This data set lists the mean nearest-neighbour distance and elastic constant C11 of 12 crystals that contain cadmium, all calculated with SevenNet-0 in SevenNet.

| crystal | structure | mean nearest-neighbour distance (Å) | C11 (GPa) |
|---|---|---|---|
| CdPbSe2 | R-3m | 2.9671 | 75.0 |
| HfCd2SnO6 | R3 | 2.1085 | 271.3 |
| CdPbO3 | R-3 | 2.2049 | 185.9 |
| LiCdF3 | cubic perovskite | 2.3899 | 111.5 |
| LiMg2Cd3O8 | R3m | 2.0863 | 119.3 |
| CdSiAs2 | I-42d | 2.4733 | 79.1 |
| CdSnS3 | R32 | 2.5836 | 97.7 |
| ZnCd2HgS4 | P3m1 | 2.4979 | 75.0 |
| Li2CdGe | Heusler | 2.7942 | 41.1 |
| Mg5Cd2O7 | I4/mmm | 2.1192 | 259.6 |
| CdSn2Te2Se | P3m1 | 3.0425 | 56.8 |
| Ba4ZnCdSn2 | R-3m | 3.6145 | 32.1 |

- There is a tendency, with some exceptions, for the elastic constant C11 to be lower in crystals where the mean nearest-neighbour distance is larger.
- Mg5Cd2O7 and LiMg2Cd3O8 go against this tendency. The mean nearest-neighbour distance of Mg5Cd2O7 (2.1192 Å) is larger than that of LiMg2Cd3O8 (2.0863 Å), yet its elastic constant C11 (259.6 GPa) is higher than the elastic constant C11 of LiMg2Cd3O8 (119.3 GPa).
- Although LiMg2Cd3O8 and Mg5Cd2O7 are almost equal in mean nearest-neighbour distance (2.0863 Å against 2.1192 Å), the elastic constant C11 of LiMg2Cd3O8 is 119.3 GPa and that of Mg5Cd2O7 is 259.6 GPa.